### Results for crystals of space group Fm-3m that contain oxygen, density and lattice parameter a

The table lists the density and lattice parameter a of 10 crystals of space group Fm-3m that contain oxygen. All values were calculated with PBE in GPAW 26.7.0.

```
crystal,density (g/cm³),a (Å)
InPb2BiO6,9.213,8.44
ScPb2SbO6,8.247,8.17
Ba2ZnOsO6,7.623,8.17
Ba2TiTaO6,7.302,8.17
Ba2ScTaO6,6.920,8.30
Sr2ScTaO6,6.075,8.16
SrCaSn2O6,5.643,8.16
Sr2MnCoO6,5.586,7.71
CaSb2O6,5.211,7.85
ZrTiGe2O6,4.941,8.00
```

On the whole, the lattice parameter a is larger in crystals whose density is higher. The trend is not without exceptions. Against this tendency, the lattice parameter a of ScPb2SbO6 (8.17 Å) is smaller than that of Ba2ScTaO6 (8.30 Å), although ScPb2SbO6 has a higher density (8.247 g/cm³ against 6.920 g/cm³). Sr2MnCoO6 and ZrTiGe2O6 form a further exception. Density: 5.586 g/cm³ for Sr2MnCoO6, 4.941 g/cm³ for ZrTiGe2O6. So the higher density belongs to Sr2MnCoO6. Lattice parameter a: 7.71 Å for Sr2MnCoO6, 8.00 Å for ZrTiGe2O6. Against the tendency, the lattice parameter a of Sr2MnCoO6 is smaller. Averaged over the 3 crystals that contain strontium, the density is 5.768 g/cm³. Averaged over the others, it is 7.065 g/cm³.